**Table of mean nearest-neighbour distance and surface energy for films with (311) faces**

Calculated values of the mean nearest-neighbour distance and surface energy follow for 8 films with (311) faces. The method is MACE-MPA-0, and the program is MACE.

\begin{tabular}{lrrrr}
\hline
crystal & crystal structure & film & mean nearest-neighbour distance (Å) & surface energy (J/m²) \\
\hline
Al2Pt(311) & antifluorite & 10.7 Å & 2.50 & 1.5 \\
NiSi2(311) & fluorite & 14.6 Å & 2.32 & 1.4 \\
Co(311) & fcc & 10.4 Å & 2.42 & 2.7 \\
Pt(311) & fcc & 5.9 Å & 2.57 & 2.0 \\
Cu3Pd(311) & Cu3Au type & 4.4 Å & 2.51 & 1.5 \\
Cu2O(311) & Pn-3m & 3.8 Å & 1.93 & 0.8 \\
Au(311) & fcc & 12.5 Å & 2.86 & 0.9 \\
Ni(311) & fcc & 9.4 Å & 2.41 & 3.2 \\
\hline
\end{tabular}

The surface energy ranges from 0.8 J/m² for Cu2O(311) to 3.2 J/m² for Ni(311). Between the surface energy and the mean nearest-neighbour distance there is no clear relation in this data.